### Sheets that contain tungsten: layer spacing and mean nearest-neighbour distance

This table covers 9 sheets that contain tungsten. For each crystal it gives layer spacing and mean nearest-neighbour distance. The values come from PET-MAD-S 1.6+D3(BJ) calculations run in UPET.

```
crystal       form  layer spacing (Å)  mean nearest-neighbour distance (Å)
WTeSe     4 layers             6.7748                               2.6024
WAsBr     2 layers             6.6721                               2.5616
WSe2      4 layers             6.6160                               2.5293
WMoTe2S2  2 layers             6.6435                               2.5111
W3TeS5    2 layers             6.4944                               2.4388
WMoSeS3   2 layers             6.2329                               2.4226
W2MoSeS5  2 layers             6.2111                               2.4157
WS2       4 layers             6.1362                               2.4081
WMoS4     3 layers             6.1494                               2.4030
```

The mean nearest-neighbour distance and the layer spacing mostly rise together. Where the mean nearest-neighbour distance is larger, the layer spacing is usually larger too. Compare WSe2 with WMoTe2S2. The mean nearest-neighbour distance is 2.5293 Å for WSe2 and 2.5111 Å for WMoTe2S2, so it is larger for WSe2. The layer spacing is 6.6160 Å for WSe2 and 6.6435 Å for WMoTe2S2, which is smaller for WSe2. The largest mean nearest-neighbour distance in the table is that of WTeSe, 2.6024 Å. The smallest is that of WMoS4, 2.4030 Å.